This table gives calculated values of the density, elastic constant C44 and elastic constant C13 for 10 crystals that contain sulfur. All calculations were carried out with PET-MAD-S 1.6 in UPET 0.3.1.

| crystal | structure | density (g/cm³) | C44 (GPa) | C13 (GPa) |
|---|---|---|---|---|
| GeSnS2 | P4/mmm | 4.724 | 18.07 | 15.0 |
| CaAl4PbS8 | P422 | 3.202 | 23.70 | 19.8 |
| Hf4Te3SeS4 | R3m | 6.675 | 20.77 | 20.1 |
| Cd2HgTeS2 | P3m1 | 5.960 | 12.68 | 32.5 |
| MgZn2BeS4 | R3m | 3.190 | 27.04 | 41.0 |
| YAgS2 | P-42_1m | 4.938 | 30.98 | 48.8 |
| Zn2AlAgS4 | I-42m | 4.006 | 35.58 | 59.8 |
| GaCd2CuS4 | I-42m | 4.627 | 30.42 | 60.7 |
| BeHgS2 | P-4m2 | 5.825 | 40.54 | 62.6 |
| GaCuS2 | I-42d | 4.396 | 47.09 | 65.8 |

If the crystals are compared in pairs, the one with the higher elastic constant C13 usually also has the higher elastic constant C44. The trend does not hold everywhere. Compare Cd2HgTeS2 and CaAl4PbS8, with an elastic constant C13 of 32.5 GPa and 19.8 GPa respectively. Although Cd2HgTeS2 has the higher elastic constant C13, its elastic constant C44 of 12.68 GPa is lower than the 23.70 GPa found for CaAl4PbS8. GaCuS2 has the highest elastic constant C44 in the table, at 47.09 GPa, whereas the lowest elastic constant C44 belongs to Cd2HgTeS2, at 12.68 GPa.